The table lists the ionisation energy and minimum direct gap of 6 films with (110) faces, calculated with RPBE in SIESTA 5.4.2. Prior to the calculations, each structure was relaxed using PBE.

| crystal | crystal structure | film | ionisation energy (eV) | minimum direct gap (eV) |
|---|---|---|---|---|
| GaInN2(110) | I-42d | 3.4 Å | 5.26 | 2.00 |
| Si2N2O(110) | Cmc2_1 | 9.4 Å | 6.56 | 3.79 |
| ZrSiO4(110) | I4_1/amd | 7.1 Å | 7.54 | 4.17 |
| GeSn(110) | zinc blende | 6.6 Å, H-capped | 4.58 | 1.14 |
| AlCuSe2(110) | I-42d | 10.0 Å | 5.15 | 1.49 |
| LiCuO(110) | I4/mmm | 6.0 Å | 3.90 | 1.84 |

ZrSiO4(110) shows the highest ionisation energy of the set, 7.54 eV, and LiCuO(110) the lowest, 3.90 eV. Where the ionisation energy is higher, the minimum direct gap is mostly larger too. Compare GeSn(110) and LiCuO(110). The ionisation energy is higher for GeSn(110) (4.58 eV) than for LiCuO(110) (3.90 eV), while the minimum direct gap is smaller for GeSn(110) (1.14 eV) than for LiCuO(110) (1.84 eV).